# Density and volume per atom for a set of crystals of three elements

I ran MACE-MPA-0 calculations in MACE for 12 crystals of three elements, and the table below gives the density and volume per atom that came out of them. I included the mean atomic mass, though it comes from the formula alone and not from the calculations.

```
crystal                    density (g/cm³)  mean atomic mass (u)  volume per atom (Å³)
Zn4TeO3 (P-43m)                        5.9                 54.64                15.414
SiGe4Sn (P3m1)                         4.9                 72.89                24.710
HfSiO4 (I4_1md)                        7.3                 45.10                10.299
TiSiN (I4_1md)                         4.4                 29.99                11.387
Hf2TaC3 (P-3m1)                       13.2                 95.66                12.009
TaAlO4 (P-1)                           6.2                 45.32                12.106
Hf2InC (R3m)                          11.3                120.95                17.728
NdCoO3 (cubic perovskite)              7.4                 50.23                11.328
TiNb3O8 (Immm)                         5.3                 37.88                11.867
BaPtGe (P-6m2)                         8.2                135.01                27.264
SrZrO3 (Cmcm)                          5.2                 45.37                14.406
CoCuTe4 (P2_1/c)                       7.8                105.48                22.530
```

The mean atomic mass and the volume per atom broadly go together here, so that a higher mean atomic mass usually comes with a larger volume per atom. Not every pair fits, though. HfSiO4 has a mean atomic mass of 45.10 u and TiSiN one of 29.99 u, so HfSiO4 is the one with the higher mean atomic mass, and still its volume per atom of 10.299 Å³ is smaller than the 11.387 Å³ of TiSiN. No crystal in the table has a volume per atom above that of BaPtGe, which is 27.264 Å³, or below that of HfSiO4, which is 10.299 Å³. The mean volume per atom is 12.570 Å³ for the 6 crystals that contain oxygen and 19.271 Å³ for all the others.